## Table of change in volume per atom and distance to the site's neighbours, point defects in crystals that contain sulfur

The table lists change in volume per atom and distance to the site's neighbours for 10 point defects in crystals that contain sulfur. All values were calculated with PET-OMat-S in UPET 0.3.1.

| crystal | crystal structure | defect | change in volume (%) | mean distance to neighbours (Å) |
|---|---|---|---|---|
| Li2S | Immm | Br-doped, +3.6% biaxial strain in the (110) plane, cell of 24 atoms | 2.37 | 2.7403 |
| Li3BS3 | Pnma | Si-doped, cell of 28 atoms | 1.74 | 2.1380 |
| CuAsS | Pnma | Br-doped, cell of 24 atoms | 3.00 | 2.6361 |
| CuInS2 | I-42d | Hf-doped, cell of 32 atoms | -0.03 | 2.4357 |
| SnPb4Te2S3 | Fmm2 | Br-doped, cell of 30 atoms | 2.57 | 3.2793 |
| Zn2SeS | R3m | 25% P | 0.39 | 2.3426 |
| Li3BiS3 | R3c | 12.5% Pb | -0.17 | 2.7102 |
| ZnBeS2 | P3m1 | P-doped, −3% biaxial strain in the (0001) plane, cell of 36 atoms | 0.20 | 2.1532 |
| Cd3TeS2 | P3m1 | P-doped, −3% biaxial strain in the (0001) plane, cell of 24 atoms | -1.41 | 2.5007 |
| Au2S | Pn-3m | P-doped, cell of 24 atoms | 0.67 | 2.2841 |

The change in volume per atom is largest for Br-doped CuAsS (3.00 %) and smallest for P-doped Cd3TeS2 (-1.41 %). Here the distance to the site's neighbours says little about the change in volume per atom. No clear trend is seen. Compare Br-doped Li2S and Li3BiS3 with 12.5% Pb. The distance to the site's neighbours is 2.7403 Å and 2.7102 Å, nearly equal. The change in volume per atom is 2.37 % and -0.17 %, clearly different.